The table below lists the maximum gap near the Fermi level and defect formation energy of 11 point defects in crystals that contain indium, all of which were calculated with r2SCAN+D4 in the unnamed plane-wave code.

```
crystal      crystal structure                                             defect  max. gap near the Fermi level (eV)  defect formation energy (eV)
In4AsPO10                   P1         In vacancy (site 4 of 4), cell of 31 atoms                                 0.7                         5.581
MgIn2O4                 spinel                        O vacancy, cell of 27 atoms                                 1.4                         4.921
In5BN6                      Cm                  In interstitial, cell of 37 atoms                                 0.3                         4.003
Ga5InN6                   P3m1          N vacancy (site 5 of 6), cell of 47 atoms                                 1.4                         3.951
Ga4In3As2P5                 Cm  As-on-Ga antisite (site 2 of 4), cell of 28 atoms                                 0.4                         2.546
InCuSe2                  P-4m2                       Se vacancy, cell of 31 atoms                                 0.5                         2.327
GaIn3TeSe3                P3m1                  Se interstitial, cell of 33 atoms                                 0.8                         1.592
In4PN3                   P-43m                        P vacancy, cell of 31 atoms                                 0.2                         1.339
InGaZnO4                  Imma                In-on-Ga antisite, cell of 28 atoms                                 2.4                         0.901
InCu7O4                   C2/m         Cu vacancy (site 4 of 4), cell of 23 atoms                                 0.5                         0.543
In4TeSe2S                 P3m1   Se-on-S antisite (site 1 of 2), cell of 48 atoms                                 0.6                         0.086
```

Comparing the maximum gap near the Fermi level with the defect formation energy, we find no consistent pattern in these data. Within the table, the In-on-Ga antisite in InGaZnO4 has the largest maximum gap near the Fermi level, at 2.4 eV, while the P vacancy in In4PN3 has the smallest, at 0.2 eV.

The defect energies are for neutral defects, with atoms exchanged against the pure elements.